Below are the longitudinal speed of sound, effective electron mass, shear modulus and Poisson's ratio of 10 crystals of three elements. The values are results of PBEsol calculations carried out with VASP.

```
crystal           longitudinal speed of sound (km/s)  electron mass (mₑ)  shear modulus (GPa)  Poisson's ratio
K4BeSb2 (R-3m)                                  2.96               0.250                  5.5           0.3289
LiAg3Cl4 (Pm-3m)                                3.63               0.272                 10.2           0.4072
AgReO4 (I4_1/a)                                 2.92               0.934                 10.5           0.3995
BaPb3Te4 (Pm-3m)                                3.04               0.129                 20.6           0.2833
CsYSe2 (R-3m)                                   3.72               0.447                 23.2           0.2501
Al2GaAs3 (I-4m2)                                5.45               0.094                 40.6           0.2608
Al2CS (I-42d)                                   8.77               0.317                 66.8           0.2601
ScAl2N3 (I-4m2)                                 9.02               0.458                 69.1           0.3294
HfSnO4 (I4_1md)                                 6.42               0.321                 94.9           0.3023
B2SbAs (R3m)                                    6.64               0.303                100.1           0.1719
```

Of all crystals in the table, AgReO4 has the largest effective electron mass, at 0.934 mₑ. Al2GaAs3 has the smallest, at 0.094 mₑ. No clear relation between the effective electron mass and the shear modulus can be seen in this table.